Every value in the table below is a calculated one: the unnamed code was used with HSE06 to obtain the formation energy and bulk modulus of 11 crystals of three elements.

| crystal | structure | formation energy (eV/atom) | bulk modulus (GPa) |
|---|---|---|---|
| VMoGe4 | Cmme | -0.1550 | 171.70 |
| Al8Co3Ni | Pm-3m | -0.1792 | 125.36 |
| W2Si3Ge | Amm2 | -0.2443 | 230.28 |
| V6CoRh | Pm-3 | -0.2450 | 246.52 |
| NbMoSi4 | P4/mmm | -0.5152 | 206.86 |
| TaV3C4 | Pm-3m | -0.5412 | 339.70 |
| Y3Zn2Pd | P4/mmm | -0.6164 | 68.68 |
| CoPtCl6 | R-3 | -0.7266 | 36.80 |
| TaNb3B4 | Pm-3m | -0.7480 | 256.52 |
| LiIr2Si | Heusler | -0.8487 | 262.41 |
| Lu3MgO | Pm-3m | -1.1373 | 75.56 |

If you compare the bulk modulus with the formation energy crystal by crystal, no clear trend appears. The formation energy is highest for VMoGe4 (-0.1550 eV/atom) and lowest for Lu3MgO (-1.1373 eV/atom). If we separate out the 3 crystals that contain vanadium, their formation energy averages -0.3137 eV/atom, against -0.6270 eV/atom for the others.